7 crystals that contain copper with their degree of spin polarisation near the Fermi level and maximum atomic spin moment, calculated with SCAN in VASP 6.6.1. Geometries come from a relaxation with PBE. The mean atomic mass is not calculated but taken from the formula.

| crystal | structure | mean atomic mass (u) | degree of spin polarisation (%) | max. spin moment of an atom (μB) |
|---|---|---|---|---|
| TiCu4W | F-43m | 81 | 15.01 | 1.08 |
| MnCoCu3Pd3 | P-4m2 | 78 | 73.50 | 4.18 |
| Co2CuAg | P-6m2 | 72 | 43.10 | 1.96 |
| CoCu | WC type | 61 | 39.40 | 1.91 |
| AlCo2Cu2 | I4/mmm | 54 | 18.60 | 1.50 |
| BaYCuAgO5 | P4mm | 53 | 25.99 | 0.32 |
| K2FeCuF6 | P4/mmm | 31 | 100.00 | 4.03 |

Degree of spin polarisation near the Fermi level and maximum atomic spin moment tend to rise together in this table. An exception is BaYCuAgO5: its degree of spin polarisation near the Fermi level is higher than that of TiCu4W (25.99 % against 15.01 %), yet its maximum atomic spin moment is smaller (0.32 μB against 1.08 μB). Degree of spin polarisation near the Fermi level is highest for K2FeCuF6 (100.00 %) and lowest for TiCu4W (15.01 %).

Some of these crystals exist only on paper, and calculations of this kind cannot tell whether they can be made.